Table of bulk moduli for crystals that contain osmium

The table holds calculated bulk moduli for 6 crystals that contain osmium. The method was LDA, and the program was the unnamed code. Unlike the other values, the mean atomic mass follows directly from the formula.

```
crystal           bulk modulus (GPa)  mean atomic mass (u)
OsN2 (Pnnm)                      409                  72.7
OsAl (Pm-3m)                     263                 108.6
SiOs (Pm-3m)                     323                 109.2
ZrOs (Pm-3m)                     236                 140.7
OsTe2 (Pa-3)                     153                 148.5
HfOs (CsCl type)                 253                 184.4
```

Sort the crystals by mean atomic mass. The bulk modulus then mostly falls. So a higher mean atomic mass tends to mean a lower bulk modulus. Not every pair follows the trend. Take SiOs and OsAl, with a mean atomic mass of 109.2 u and 108.6 u. The bulk modulus values are 323 GPa and 263 GPa. So the bulk modulus of SiOs is higher, against the trend.